This update covers 10 crystals that contain antimony, with the elastic constant C11 and minimum direct gap of each calculated with PBEsol in VASP.

<table>
<tr><th>crystal</th><th>C11 (GPa)</th><th>minimum direct gap (eV)</th></tr>
<tr><td>Al3In2SbAs4 (R3m)</td><td>107.51</td><td>0.3</td></tr>
<tr><td>Al2GaIn3Sb6 (P-4m2)</td><td>85.80</td><td>0.2</td></tr>
<tr><td>Ga4SbAsP2 (P-42m)</td><td>111.88</td><td>0.2</td></tr>
<tr><td>Al3GaSb2As2 (P-4m2)</td><td>114.55</td><td>0.7</td></tr>
<tr><td>Al5SbAs4 (R3m)</td><td>122.44</td><td>0.7</td></tr>
<tr><td>K2TaSbO6 (Fm-3m)</td><td>411.07</td><td>2.6</td></tr>
<tr><td>Ca2AlSbO6 (Fm-3m)</td><td>324.84</td><td>2.7</td></tr>
<tr><td>LiMgSb (P6_3mc)</td><td>69.53</td><td>1.3</td></tr>
<tr><td>AlGaSbP (R3m)</td><td>124.09</td><td>0.4</td></tr>
<tr><td>IrSbS (P2_13)</td><td>324.25</td><td>1.5</td></tr>
</table>

The 4 crystals that contain gallium have a mean minimum direct gap of 0.4 eV, compared with 1.5 eV for the rest. On the whole, the elastic constant C11 follows the minimum direct gap upward, although some crystals may not fit the trend. LiMgSb and Ga4SbAsP2 go against this. The minimum direct gap of LiMgSb is larger (1.3 eV versus 0.2 eV), but its elastic constant C11, 69.53 GPa, is lower than the 111.88 GPa of Ga4SbAsP2.